## Lattice parameter a and density of crystals of space group P4/mbm that contain tin

Below are calculated values of the lattice parameter a and density for 6 crystals of space group P4/mbm that contain tin, obtained with SevenNet-l3i5 in SevenNet 0.13.0. The mean atomic mass listed in the table is taken from the formula rather than from the calculations.

| crystal | a (Å) | density (g/cm³) | mean atomic mass (u) |
|---|---|---|---|
| Ge2Sn3 | 7.8853 | 6.77 | 100.3 |
| SnSeS | 6.2365 | 5.13 | 76.6 |
| Sc2Ni2Sn | 7.1225 | 6.33 | 65.2 |
| Sr2HfSnO6 | 5.7757 | 6.82 | 56.8 |
| Sr2ZrSnO6 | 5.8072 | 5.67 | 48.1 |
| Sr2TiSnO6 | 5.6531 | 5.61 | 43.8 |

Ge2Sn3 stands out with the largest lattice parameter a, 7.8853 Å, whereas the smallest value, 5.6531 Å, is found for Sr2TiSnO6. The mean atomic mass tends to follow the lattice parameter a, being higher for most crystals whose lattice parameter a is larger. Sc2Ni2Sn and SnSeS run against this tendency. Although the lattice parameter a of Sc2Ni2Sn is larger, 7.1225 Å as against 6.2365 Å, its mean atomic mass (65.2 u) is lower than that of SnSeS (76.6 u). Averaged over the 3 crystals that contain oxygen, the lattice parameter a is 5.7453 Å, whereas the remaining crystals average 7.0814 Å. Replacing one element by its heavier group neighbours does not shift the lattice parameter a the same way at each step: Sr2TiSnO6 5.6531 Å, Sr2ZrSnO6 5.8072 Å, Sr2HfSnO6 5.7757 Å.